Crystals of space group R-3 that contain oxygen: band gap and refractive index

Below are 6 crystals of space group R-3 that contain oxygen. For each one the table gives the band gap and refractive index, as calculated with PBE in Quantum ESPRESSO 7.5.

| crystal | band gap (eV) | long-wavelength refractive index |
|---|---|---|
| WTeO6 | 1.54 | 2.51 |
| MgSnO3 | 2.59 | 1.99 |
| CdTiO3 | 2.96 | 2.39 |
| La2MgTiO6 | 3.25 | 2.28 |
| CaSnB2O6 | 3.70 | 1.83 |
| Li8ZrO6 | 4.93 | 1.85 |

- A larger band gap mostly comes with a lower refractive index in this table, though not in every case.
- Exceptions exist. Take CdTiO3: its band gap, 2.96 eV, is larger than that of MgSnO3, 2.59 eV. Yet its refractive index, 2.39, is higher than that of MgSnO3, 1.99.
- At the top end of the band gap range sits Li8ZrO6 with 4.93 eV, and at the bottom end sits WTeO6 with 1.54 eV.